## A table of electron affinity, ionisation energy and band gap for films with (100) faces that contain oxygen

We calculated the electron affinity, ionisation energy and band gap of 11 films with (100) faces that contain oxygen with PBE in SIESTA 5.4.2, and the results are listed below. All calculations start from crystal structures relaxed with PBEsol.

| crystal | crystal structure | film | electron affinity (eV) | ionisation energy (eV) | band gap (eV) |
|---|---|---|---|---|---|
| SrLaGaO4(100) | I4mm | 5.8 Å | 1.796 | 4.06 | 2.26 |
| HfSnO4(100) | Cmmm | 10.2 Å | 6.122 | 7.24 | 1.12 |
| ZrGeO4(100) | Cmmm | 13.1 Å | 6.502 | 7.55 | 1.05 |
| Sr2ZrTiO6(100) | I4/m | 5.6 Å | 1.359 | 4.98 | 3.62 |
| SrHfO3(100) | I4/mcm | 5.7 Å | 0.890 | 4.87 | 3.98 |
| WO3(100) | P4/ncc | 5.3 Å | 5.699 | 8.21 | 2.51 |
| ScGa2InO6(100) | – | 13 Å, Sc at the surface | 3.928 | 6.30 | 2.38 |
| LaScO3(100) | Pnma | 5.8 Å | 1.552 | 5.17 | 3.62 |
| Sc2O3(100) | C2/m | 11.3 Å | 2.563 | 6.31 | 3.74 |
| GaPO4(100) | I-4 | 9.9 Å | 5.130 | 8.43 | 3.30 |
| HfO2(100) | rutile | 12.0 Å | 3.545 | 7.59 | 4.05 |

If you sort the crystals by electron affinity, the band gap generally falls as you go, if not at every single step. Not every crystal fits, though. HfO2(100) has a larger electron affinity than Sr2ZrTiO6(100) (3.545 eV against 1.359 eV), yet a larger band gap (4.05 eV against 3.62 eV). GaPO4(100) and SrLaGaO4(100) also go against the trend: GaPO4(100) has the larger electron affinity (5.130 eV against 1.796 eV), yet its band gap of 3.30 eV is larger than the 2.26 eV of SrLaGaO4(100).